## Table of elastic constant C44 and longitudinal speed of sound, crystals of space group P3m1

Below, 19 crystals of space group P3m1 with their elastic constant C44 and longitudinal speed of sound, each value calculated at the SevenNet-l3i5 level in SevenNet 0.13.0.

```json
[
  {"crystal": "ZrHfTiN3", "C44 (GPa)": 149.26, "longitudinal speed of sound (km/s)": 6.9},
  {"crystal": "Ta2VCN2", "C44 (GPa)": 109.68, "longitudinal speed of sound (km/s)": 6.4},
  {"crystal": "NbVCN", "C44 (GPa)": 91.91, "longitudinal speed of sound (km/s)": 8.1},
  {"crystal": "TaNbN", "C44 (GPa)": 89.05, "longitudinal speed of sound (km/s)": 5.6},
  {"crystal": "Ti3Ta3Al2C4", "C44 (GPa)": 79.47, "longitudinal speed of sound (km/s)": 6.0},
  {"crystal": "VMoC", "C44 (GPa)": 72.74, "longitudinal speed of sound (km/s)": 6.4},
  {"crystal": "CrWCN", "C44 (GPa)": 66.87, "longitudinal speed of sound (km/s)": 6.9},
  {"crystal": "Co2NiRh", "C44 (GPa)": 66.00, "longitudinal speed of sound (km/s)": 5.8},
  {"crystal": "TiTaN2", "C44 (GPa)": 38.08, "longitudinal speed of sound (km/s)": 5.6},
  {"crystal": "Ga3AsP2", "C44 (GPa)": 31.57, "longitudinal speed of sound (km/s)": 5.1},
  {"crystal": "NbWSi3C5", "C44 (GPa)": 27.72, "longitudinal speed of sound (km/s)": 6.6},
  {"crystal": "Zn4Te3Se", "C44 (GPa)": 17.03, "longitudinal speed of sound (km/s)": 3.7},
  {"crystal": "Zn2CdHgS4", "C44 (GPa)": 16.16, "longitudinal speed of sound (km/s)": 4.1},
  {"crystal": "ZnCdNiSn", "C44 (GPa)": 12.70, "longitudinal speed of sound (km/s)": 3.3},
  {"crystal": "In3Sb2As", "C44 (GPa)": 12.66, "longitudinal speed of sound (km/s)": 3.3},
  {"crystal": "MnZnSO", "C44 (GPa)": 12.31, "longitudinal speed of sound (km/s)": 5.0},
  {"crystal": "CaZn3O4", "C44 (GPa)": 12.28, "longitudinal speed of sound (km/s)": 5.5},
  {"crystal": "MgZnCdTe3", "C44 (GPa)": 12.04, "longitudinal speed of sound (km/s)": 3.4},
  {"crystal": "Mn4Hg2TeSe5", "C44 (GPa)": 10.42, "longitudinal speed of sound (km/s)": 3.2}
]
```

The highest longitudinal speed of sound in the table belongs to NbVCN (8.1 km/s), the lowest to Mn4Hg2TeSe5 (3.2 km/s). Longitudinal speed of sound tends to follow elastic constant C44: the entries with a higher elastic constant C44 mostly show a higher longitudinal speed of sound. Compare TaNbN with NbWSi3C5: elastic constant C44 89.05 GPa against 27.72 GPa, so TaNbN has the higher elastic constant C44. Its longitudinal speed of sound, 5.6 km/s, is still lower than the 6.6 km/s of NbWSi3C5. Another case of this kind concerns Zn4Te3Se and CaZn3O4. Of the two, Zn4Te3Se has the higher elastic constant C44, 17.03 GPa as opposed to 12.28 GPa, whereas its longitudinal speed of sound is lower: 3.7 km/s against 5.5 km/s for CaZn3O4. With elastic constant C44 at 12.28 GPa and 12.04 GPa, CaZn3O4 and MgZnCdTe3 are almost equal there, yet their longitudinal speed of sound differs: 5.5 km/s against 3.4 km/s.